For 10 point defects in crystals that contain yttrium, the distance to the site's neighbours and change in volume per atom are given in the following table. The values were obtained from calculations with PBEsol in VASP.

\begin{tabular}{lrrrr}
\hline
crystal & crystal structure & defect & mean distance to neighbours (Å) & change in volume (\%) \\
\hline
YSc2N3 & P2/m & S-doped, cell of 24 atoms & 2.47 & 3.7 \\
RbYO2 & R-3m & Hf-doped, cell of 28 atoms & 2.13 & -1.7 \\
Y3TlC & Pm-3m & Ge-doped, cell of 40 atoms & 3.41 & -0.8 \\
YTaO4 & P2\_1 & Hf-doped, cell of 24 atoms & 2.16 & -1.7 \\
Y3AlO6 & R3 & Co-doped, cell of 40 atoms & 2.04 & 1.0 \\
YIr2Si2 & P4/nmm & 12.5\% Zn & 2.51 & 1.0 \\
YAl7N8 & Cmmm & 6.25\% C & 2.14 & 1.0 \\
YN & rock salt & Hf-doped, cell of 32 atoms & 2.29 & -1.8 \\
YNi2Si2 & I4/mmm & 25\% Cu & 2.33 & 1.1 \\
Ca2Y2As2C & P-6m2 & 25\% Se & 2.99 & -0.2 \\
\hline
\end{tabular}

The smallest distance to the site's neighbours in this set, 2.04 Å, belongs to Co-doped Y3AlO6, and the largest distance to the site's neighbours, 3.41 Å, belongs to Ge-doped Y3TlC. From these values, no clear connection between change in volume per atom and distance to the site's neighbours can be drawn. The 3 crystals that contain oxygen have a mean distance to the site's neighbours of 2.11 Å. For the others, a mean of 2.59 Å is found.